Each of the 8 films that contain lithium in this table has its minimum direct gap and ionisation energy from a PBE0@PBE calculation run in GPAW. These calculations start from structures that had already been relaxed with PBE.

| crystal | crystal structure | film | minimum direct gap (eV) | ionisation energy (eV) |
|---|---|---|---|---|
| Li2CO3(001) | C2/c | 8.7 Å | 7.58 | 7.892 |
| Li2CN2(100) | I4/mmm | 7.4 Å | 5.30 | 6.156 |
| LiInSe2(010) | Pna2_1 | 17.1 Å | 3.26 | 7.054 |
| Li2NbBiO6(11-20) | R-3 | 5.3 Å | 3.24 | 8.378 |
| Li2SnN2(10-11) | P-3m1 | 7.6 Å | 2.86 | 4.875 |
| LiZnP(110) | half-Heusler | 14.2 Å | 2.81 | 5.014 |
| Li2ZnCdP2(11-20) | R3m | 6.3 Å | 2.30 | 5.159 |
| LiBC(11-20) | P6_3/mmc | 4.1 Å | 1.70 | 4.380 |

Across the table, ionisation energies run from 4.380 eV for LiBC(11-20) to 8.378 eV for Li2NbBiO6(11-20). Sorting the table by minimum direct gap reveals a broad trend: crystals with a larger minimum direct gap mostly have a higher ionisation energy too. Li2CN2(100) and Li2NbBiO6(11-20) do not fit the pattern. The minimum direct gap of Li2CN2(100), 5.30 eV, is larger than that of Li2NbBiO6(11-20), 3.24 eV, but its ionisation energy is lower: 6.156 eV versus 8.378 eV.